## Table of crystals that contain phosphorus with minimum direct gaps

For 14 crystals that contain phosphorus I calculated the minimum direct gaps with optB88-vdW, using CP2K, and collected the results in the table below. Before these calculations, the structures had been relaxed with a different method, PBEsol. The mean atomic mass is listed for reference. It is fixed by the composition, not computed.

| crystal | minimum direct gap (eV) | mean atomic mass (u) |
|---|---|---|
| Al4Sb3P (P-4m2) | 0.9 | 63.02 |
| AlTlAsP (P3m1) | 0.2 | 84.31 |
| Al5InP6 (P31m) | 2.3 | 36.30 |
| Al2InP3 (I-4m2) | 1.9 | 43.62 |
| Al2GaInBP5 (R3m) | 0.2 | 40.42 |
| Na4HgP2 (R-3m) | 1.1 | 50.64 |
| Al2GaP3 (P3m1) | 2.1 | 36.10 |
| GaBP2 (R3m) | 1.3 | 35.62 |
| Ga5As4P (R3m) | 0.5 | 67.93 |
| Ga5SbAs2P2 (I-4m2) | 0.4 | 68.22 |
| Al5In3Sb4As2P2 (Cm) | 0.5 | 73.64 |
| B3PN2 (I-4m2) | 1.9 | 15.24 |
| Ga2InBP4 (Pm) | 0.4 | 48.62 |
| Al3AsP2 (P3m1) | 2.5 | 36.30 |

Looking down the columns, crystals with a larger minimum direct gap usually show a lower mean atomic mass. Al4Sb3P and Al2GaInBP5 go against the trend. The minimum direct gap is larger for Al4Sb3P (0.9 eV versus 0.2 eV), but the mean atomic mass of Al4Sb3P (63.02 u) is higher than that of Al2GaInBP5 (40.42 u).